The following table gathers 15 crystals that contain vanadium, together with their density and mean nearest-neighbour distance as calculated at the PBEsol level in VASP. The mean atomic mass is included for comparison. It follows from the formula rather than from any calculation.

```
crystal	structure	mean atomic mass (u)	density (g/cm³)	mean nearest-neighbour distance (Å)
Ta2VWN4	P3m1	82	13.641	2.149
V5Sn	Cmmm	62	7.307	2.527
TiV2WSi4	Pmm2	56	6.785	2.527
ScVNi2	P4/mmm	53	6.528	2.531
Ti2V2Mn2FeCo	P4mm	53	7.332	2.471
TiTaVC3	I4mm	53	8.774	2.088
ZrTiVN	P-6m2	51	6.075	2.317
TaVO5	P4/nmm	45	5.624	1.746
NbVN2	Pmmn	43	7.596	2.098
HfV2O6	C2	42	3.441	1.785
CaVSi	P4/nmm	40	3.342	2.652
NbV2N3	P-3m1	39	7.157	2.073
HfTiV2O8	Cm	38	5.374	1.870
Ti3VC2N2	R3m	31	5.479	2.093
Li2VS2	Fmm2	26	2.592	2.341
```

On the whole, the density rises along with the mean atomic mass: where the mean atomic mass is higher, the density is usually higher too. Not every pair follows the trend. Compare TiV2WSi4 and NbVN2: the mean atomic mass is 56 u for TiV2WSi4 and 43 u for NbVN2, while the density is 6.785 g/cm³ and 7.596 g/cm³, so here the density is lower for the crystal whose mean atomic mass is higher. The lower density of TiV2WSi4 comes from how much room its atoms occupy, not from their mass: they are in fact heavier than those of NbVN2, but the volume per atom of 13.64 Å³ exceeds the 9.39 Å³ of NbVN2 by enough to reverse the order. Likewise, the density of TaVO5, 5.624 g/cm³, is lower than that of NbV2N3, 7.157 g/cm³, even though the mean atomic mass of TaVO5 is higher (45 u versus 39 u). For TaVO5, the heavier atoms are outweighed by the room they take up, with a volume per atom of 13.16 Å³ against 9.16 Å³ for NbV2N3. Dividing mass by volume per atom then gives TaVO5 the lower density. Averaged over the 3 crystals that contain tantalum, the density comes to 9.346 g/cm³, compared with 5.751 g/cm³ for the rest of the table. As for the density, the two ends of the range are marked by Ta2VWN4 with 13.641 g/cm³ and by Li2VS2 with 2.592 g/cm³.